# A table of density and volume per atom for crystals that contain germanium

This table lists the density and volume per atom of 12 crystals that contain germanium. The values were calculated with r2SCAN+rVV10 in the unnamed plane-wave code. Unlike the other values, the mean atomic mass is not a result of the calculations. It is taken from the formula.

```json
[
  {"crystal": "GeSe", "structure": "GeS type", "mean atomic mass (u)": 75.80, "density (g/cm³)": 5.32, "volume per atom (Å³)": 23.7},
  {"crystal": "GeSnH6", "structure": "P4/mmm", "mean atomic mass (u)": 24.67, "density (g/cm³)": 5.07, "volume per atom (Å³)": 8.1},
  {"crystal": "Ga2GeO4", "structure": "P-42m", "mean atomic mass (u)": 39.44, "density (g/cm³)": 4.66, "volume per atom (Å³)": 14.1},
  {"crystal": "Ge2Sb2Te5", "structure": "P-3m1", "mean atomic mass (u)": 114.09, "density (g/cm³)": 6.27, "volume per atom (Å³)": 30.2},
  {"crystal": "GeSb2Te4", "structure": "P2/m", "mean atomic mass (u)": 118.08, "density (g/cm³)": 6.31, "volume per atom (Å³)": 31.1},
  {"crystal": "HgGeCl4", "structure": "I-4", "mean atomic mass (u)": 69.17, "density (g/cm³)": 4.34, "volume per atom (Å³)": 26.5},
  {"crystal": "BeGeSb2", "structure": "Pmn2_1", "mean atomic mass (u)": 81.29, "density (g/cm³)": 5.38, "volume per atom (Å³)": 25.1},
  {"crystal": "GeSb2Te4", "structure": "I422", "mean atomic mass (u)": 118.08, "density (g/cm³)": 6.05, "volume per atom (Å³)": 32.4},
  {"crystal": "Rh2Ge", "structure": "Pnma", "mean atomic mass (u)": 92.82, "density (g/cm³)": 11.20, "volume per atom (Å³)": 13.8},
  {"crystal": "SiGeS4", "structure": "Cmmm", "mean atomic mass (u)": 38.16, "density (g/cm³)": 3.43, "volume per atom (Å³)": 18.5},
  {"crystal": "GeSnH6", "structure": "R-3m", "mean atomic mass (u)": 24.67, "density (g/cm³)": 4.35, "volume per atom (Å³)": 9.4},
  {"crystal": "BaAlGe", "structure": "P-6m2", "mean atomic mass (u)": 78.98, "density (g/cm³)": 4.67, "volume per atom (Å³)": 28.1}
]
```

The columns for mean atomic mass and volume per atom show a trend. The volume per atom mostly increases as the mean atomic mass increases. Comparing Rh2Ge and HgGeCl4 shows an exception. The mean atomic mass is higher for Rh2Ge (92.82 u) than for HgGeCl4 (69.17 u). The volume per atom, however, is smaller for Rh2Ge (13.8 Å³) than for HgGeCl4 (26.5 Å³). A mean volume per atom of 31.2 Å³ is found for the 3 crystals that contain tellurium. The remaining crystals give a mean of 18.6 Å³. The table spans values of the volume per atom from 8.1 Å³ to 32.4 Å³. The top value is found for GeSb2Te4 (I422). The bottom value is found for GeSnH6 (P4/mmm).